For 12 crystals of space group P6/mmm, the maximum atomic spin moments were calculated with PBE in GPAW 26.7.0, and the results are collected below. The crystal structures had been relaxed beforehand with a different method, PBEsol. The mean atomic mass needs no calculation of the crystal, since it follows from the formula alone.

| crystal | max. spin moment of an atom (μB) | mean atomic mass (u) |
|---|---|---|
| HfMn6Sn6 | 2.201 | 93.88 |
| GaFe2 | 1.938 | 60.47 |
| MgGa6Fe6 | 1.835 | 59.82 |
| YCo5 | 1.526 | 63.93 |
| HfMn6Ga6 | 1.357 | 71.27 |
| MgMn6Ga6 | 1.295 | 59.41 |
| Ni | 0.671 | 58.69 |
| MgGa6Co6 | 0.606 | 61.25 |
| NaRu3Si2 | 0.509 | 63.73 |
| CeIr3B2 | 0.349 | 123.07 |
| LuNi5 | 0.280 | 78.07 |
| Y3Ni13B2 | 0.224 | 58.41 |

The maximum atomic spin moment ranges from 0.224 μB for Y3Ni13B2 up to 2.201 μB for HfMn6Sn6. Knowing the mean atomic mass of one of these crystals tells us little about its maximum atomic spin moment. For GaFe2 and MgGa6Co6, the mean atomic masses nearly agree at 60.47 u and 61.25 u, while the maximum atomic spin moments, 1.938 μB and 0.606 μB, are clearly apart. The 3 crystals that contain nickel have a mean maximum atomic spin moment of 0.392 μB, against 1.291 μB for the others.